## Density, Debye temperature and Poisson's ratio across crystals of three elements

Take 10 crystals of three elements. Their density, Debye temperature and Poisson's ratio were worked out with MACE-MPA-0 in MACE, and that is what the table shows.

| crystal | density (g/cm³) | elastic Debye temperature (K) | Poisson's ratio |
|---|---|---|---|
| Ir3SnO8 (Immm) | 9.9 | 418.37 | 0.3387 |
| TaAl3Ru2 (P4mm) | 8.8 | 454.34 | 0.2814 |
| LiTbBi (half-Heusler) | 8.5 | 183.52 | 0.2417 |
| TiNbN2 (Pmm2) | 6.8 | 703.21 | 0.3107 |
| MnZnTe2 (C2/m) | 6.4 | 220.87 | 0.2928 |
| AlBiSe3 (R3c) | 6.1 | 166.20 | 0.3676 |
| ZnCdO2 (Cmmm) | 5.7 | 276.49 | 0.3915 |
| Cd4TeSe3 (P-43m) | 5.3 | 166.48 | 0.3428 |
| CsTaCl3 (P6_3/mmc) | 5.0 | 149.41 | 0.2789 |
| Cs4TeS (R-3m) | 3.7 | 112.72 | 0.3275 |

Looking across the table, a higher density tends to come with a higher Debye temperature. An exception is Ir3SnO8: its density is higher than that of TiNbN2 (9.9 g/cm³ against 6.8 g/cm³), yet its Debye temperature is lower (418.37 K against 703.21 K).